## Films that contain copper: calculated density of states near the Fermi level, surface energy and work function

The values of density of states near the Fermi level, surface energy and work function below were calculated, not measured. They cover 11 films that contain copper and were obtained with PBEsol in GPAW 26.7.0.

| crystal | crystal structure | film | DOS within 0.2 eV of the Fermi level (states/eV per atom) | surface energy (J/m²) | work function (eV) |
|---|---|---|---|---|---|
| Ti2Cu(100) | I4/mmm | 7.2 Å | 1.15 | 2.325 | 3.576 |
| CoCu2(11-20) | CdI2 type | 6.2 Å | 0.87 | 2.186 | 4.553 |
| Ca2CuO3(010) | Immm | 3.8 Å | 0.59 | 1.192 | 4.035 |
| Al6CuRu2(100) | C2/m | 4.2 Å | 0.51 | 1.668 | 3.676 |
| Al3Ni2Cu(010) | Cmmm | 6.1 Å | 0.48 | 1.722 | 4.713 |
| Al2Cu3(001) | C2/m | 4.2 Å | 0.45 | 1.671 | 4.495 |
| Ga2Cu(110) | antifluorite | 6.1 Å | 0.42 | 1.073 | 4.489 |
| Cu2AuSn(100) | Ama2 | 4.3 Å | 0.40 | 1.006 | 4.598 |
| TlCu2S2(101) | I4/mmm | 3.6 Å | 0.31 | 0.411 | 5.162 |
| CuAg(001) | P2_1/m | 12.0 Å | 0.30 | 1.320 | 4.488 |
| CuAu2(001) | C2/c | 9.1 Å | 0.29 | 1.094 | 5.163 |

Ti2Cu(100) has the highest density of states near the Fermi level in the table, at 1.15 states/eV per atom. CuAu2(001) has the lowest, at 0.29 states/eV per atom. Crystals with a higher density of states near the Fermi level mostly have a higher surface energy as well. Ca2CuO3(010) and Al2Cu3(001) go against the tendency. The density of states near the Fermi level is higher for Ca2CuO3(010), at 0.59 states/eV per atom against 0.45 states/eV per atom. Its surface energy is still lower, at 1.192 J/m² against 1.671 J/m². Ga2Cu(110) and CuAg(001) are another exception. Ga2Cu(110) has the higher density of states near the Fermi level, at 0.42 states/eV per atom against 0.30 states/eV per atom. Yet its surface energy is lower, at 1.073 J/m² against 1.320 J/m².